## Calculated refractive index and formation energy of crystals of space group P-3m1

The following 6 crystals of space group P-3m1 were calculated with r2SCAN+D3(BJ), using the unnamed plane-wave code. For each crystal the table shows the refractive index and formation energy.

```
crystal	long-wavelength refractive index	formation energy (eV/atom)
Y2O3	2.030	-3.885
Ba3SrNb2O9	2.065	-3.218
Ba2SrCaNb2O9	2.046	-3.146
BaSrCa2Nb2O9	1.926	-3.109
SrCa3Nb2O9	1.925	-3.065
AlGaAg2O4	2.334	-1.818
```

The formation energy and the refractive index do not appear to be related in any clear way for these crystals. Looking at the formation energy column, the largest value is −1.818 eV/atom for AlGaAg2O4 and the smallest is −3.885 eV/atom for Y2O3.